The table below collects the lattice parameter a and density of states near the Fermi level for 10 crystals of space group P-62m. Every value comes from a TPSS calculation carried out in VASP.

```
crystal  a (Å)  DOS within 0.2 eV of the Fermi level (states/eV per atom)
PtRu2     4.73                                                      1.176
NiRu2     4.58                                                      1.163
FeNiSb    6.23                                                      0.704
NiPdP     5.98                                                      0.622
PdPtP     6.37                                                      0.604
MnNiP     5.81                                                      0.597
FeNiP     5.74                                                      0.571
NbCrSi    6.61                                                      0.529
TaN       5.22                                                      0.096
ZrO       5.28                                                      0.041
```

The densities of states near the Fermi level do not follow the lattice parameters a in any clear way across this set. Among the crystals listed, the largest lattice parameter a belongs to NbCrSi (6.61 Å) and the smallest lattice parameter a to NiRu2 (4.58 Å).